**Calculated effective hole mass, volume per atom and effective electron mass of crystals that contain magnesium**

All entries in the table come from PBE calculations in VASP 6.6.1 and give the effective hole mass, volume per atom and effective electron mass of 10 crystals that contain magnesium. Calculations of this kind do not show whether all of these crystals can be made. Some of them exist only on paper.

| crystal | structure | hole mass (mₑ) | volume per atom (Å³) | electron mass (mₑ) |
|---|---|---|---|---|
| MgSiO3 | P2_1/c | 7.2 | 10.8 | 0.421 |
| Li2MgC2O6 | R-3 | 4.7 | 9.7 | 1.576 |
| MgHfO3 | C2/m | 3.0 | 13.1 | 0.424 |
| MgCdSn2O6 | R3 | 2.3 | 12.6 | 0.219 |
| MgAg2SiS4 | Pmn2_1 | 1.1 | 22.1 | 0.230 |
| Mg4Zn3HgTe6Se2 | Cm | 0.5 | 31.0 | 0.114 |
| Mg3ZnGe2Sn2N8 | P1 | 0.5 | 13.1 | 0.167 |
| Mg2Zn3CdSe5S | P3m1 | 0.4 | 25.1 | 0.141 |
| Mg2SiSnP4 | I-4 | 0.4 | 23.3 | 0.511 |
| MgZnCd2Te3Se | Pm | 0.2 | 32.3 | 0.092 |

The volume per atom is usually smaller where the effective hole mass is larger. Exceptions exist. One is Mg4Zn3HgTe6Se2, whose effective hole mass of 0.5 mₑ is larger than the 0.4 mₑ of Mg2SiSnP4, while its volume per atom of 31.0 Å³ is larger than the 23.3 Å³ of Mg2SiSnP4. The 3 crystals that contain selenium have a mean volume per atom of 29.5 Å³, the others one of 15.0 Å³.